Calculated electron affinity and energy above the bulk for 12 single layers. Method: optB88-vdW. Code: SIESTA.

```
crystal    electron affinity (eV)  energy above the bulk (J/m²)
BN                           1.48                         0.528
SnO2                         6.06                         0.495
MoO3                         7.04                         0.471
ZrHfS4                       5.36                         0.418
ZrSnS4                       6.51                         0.412
SnO                          2.96                         0.398
NbS2Cl2                      4.18                         0.384
Pt2SnS6                      4.72                         0.354
HfBrN                        4.08                         0.327
FeCl3                        7.00                         0.309
ZrSnN2Cl2                    6.17                         0.306
SbBr3                        4.35                         0.295
```

Electron affinity shows no clear dependence on energy above the bulk in these rows. Electron affinity runs from 1.48 eV for BN up to 7.04 eV for MoO3.